## Results for crystals of space group I4/mmm that contain oxygen: formation energy and maximum atomic spin moment

The following 9 crystals of space group I4/mmm that contain oxygen were calculated with PBE+U in VASP 6.6.1, and the table gives their formation energy and maximum atomic spin moment. Mean atomic masses in the table are derived from the formulae, not from the calculations.

| crystal | formation energy (eV/atom) | max. spin moment of an atom (μB) | mean atomic mass (u) |
|---|---|---|---|
| Sr3Cr2O5F2 | −3.064 | 2.85 | 40 |
| Lu4Mn3O12 | −2.824 | 3.03 | 56 |
| Ba2CrWO6 | −2.743 | 3.67 | 61 |
| Na2Y2Mn3O10 | −2.418 | 2.99 | 32 |
| Na2CaV2O7 | −2.399 | 0.00 | 25 |
| Li3Ni2O2F3 | −2.378 | 1.75 | 23 |
| BaSr2Co2O6 | −2.302 | 2.84 | 48 |
| LiNi6O6F | −1.495 | 1.75 | 34 |
| Mn2Cd3O7 | −1.416 | 2.97 | 47 |

Crystals with a higher mean atomic mass tend to have a larger maximum atomic spin moment as well, though not in every case. BaSr2Co2O6 and Na2Y2Mn3O10 do not follow this tendency. BaSr2Co2O6 has the higher mean atomic mass (48 u against 32 u), but its maximum atomic spin moment (2.84 μB) is smaller than that of Na2Y2Mn3O10 (2.99 μB). The largest maximum atomic spin moment in the table belongs to Ba2CrWO6 (3.67 μB), the smallest to Na2CaV2O7 (0.00 μB). Whether each of these crystals can be synthesised is not shown by calculations of this kind, and some are known only on paper.